**Table of electron affinity and ionisation energy: single layers that contain sulfur**

Listed here are the electron affinity and ionisation energy of 7 single layers that contain sulfur, as obtained from PBEsol calculations run in PySCF 2.15.1.

```
crystal     electron affinity (eV)  ionisation energy (eV)
Hf4SeS7                       5.32                   6.302
As2S3                         3.53                   5.520
GeSn2S3                       3.18                   4.525
HfS2                          5.31                   6.487
FePS3                         4.51                   4.775
GeS                           3.34                   4.540
Pt3TeSe3S2                    4.14                   5.575
```

On the whole, a higher ionisation energy goes together with a larger electron affinity in this table. One exception is As2S3. Its ionisation energy is higher than that of FePS3 (5.520 eV against 4.775 eV), and still its electron affinity, at 3.53 eV, is smaller than that of FePS3, at 4.51 eV. The highest ionisation energy in the table belongs to HfS2, at 6.487 eV. The lowest belongs to GeSn2S3, at 4.525 eV.